We calculated the ionisation energy and band gap of 13 films that contain antimony with HSE06, using VASP. The results are collected in the table. All calculations started from structures that had been relaxed with PBEsol.

\begin{tabular}{lrrrr}
\hline
crystal & crystal structure & film & ionisation energy (eV) & band gap (eV) \\
\hline
Ge2Sb2Te5(010) & Cm & 6.0 Å & 4.5 & 0.69 \\
AlGaSbAs(11-20) & P3m1 & 8.4 Å & 5.5 & 1.79 \\
Be5Sn5Sb6P4(110) & – & 11 Å, P at the surface & 5.1 & 0.48 \\
La2Zn2BiSbO2(100) & – & 8 Å, Bi at the surface & 3.1 & 0.87 \\
Ge2BiSbTe5(010) & Cm & 12.1 Å & 4.9 & 1.02 \\
Bi2Sb2Te3S3(010) & Cm & 4.1 Å & 5.5 & 2.14 \\
Al4SbAs2P(010) & Cm & 8.1 Å & 5.7 & 1.69 \\
BeSnSb2(110) & – & 11 Å, Sb at the surface & 4.8 & 0.31 \\
Ga2SbAs(110) & – & 9 Å, As at the surface & 5.1 & 1.25 \\
AlGaSbP(11-20) & P3m1 & 4.1 Å & 5.9 & 2.26 \\
In3SbP2(100) & I-4m2 & 4.3 Å & 5.1 & 1.77 \\
Ga5Sb3As2(100) & – & 8 Å, As at the surface & 5.1 & 1.35 \\
Al3GaSb3P(010) & Cm & 10.6 Å & 5.3 & 1.10 \\
\hline
\end{tabular}

On the whole, the band gap tended to be larger where the ionisation energy was higher. The trend did not hold for Be5Sn5Sb6P4(110) and Ge2BiSbTe5(010): Be5Sn5Sb6P4(110) had the higher ionisation energy (5.1 eV, against 4.9 eV for Ge2BiSbTe5(010)), but its band gap, 0.48 eV, was smaller than that of Ge2BiSbTe5(010), 1.02 eV. Another case that did not fit was Al3GaSb3P(010) compared with In3SbP2(100). With 5.3 eV, Al3GaSb3P(010) had the higher ionisation energy of the two (In3SbP2(100): 5.1 eV). Its band gap, however, was smaller, with 1.10 eV for Al3GaSb3P(010) and 1.77 eV for In3SbP2(100). At the top of the range for band gap was AlGaSbP(11-20) with 2.26 eV. At the bottom was BeSnSb2(110) with 0.31 eV. The 4 crystals that contain aluminium had a mean band gap of 1.71 eV, the others one of 1.10 eV.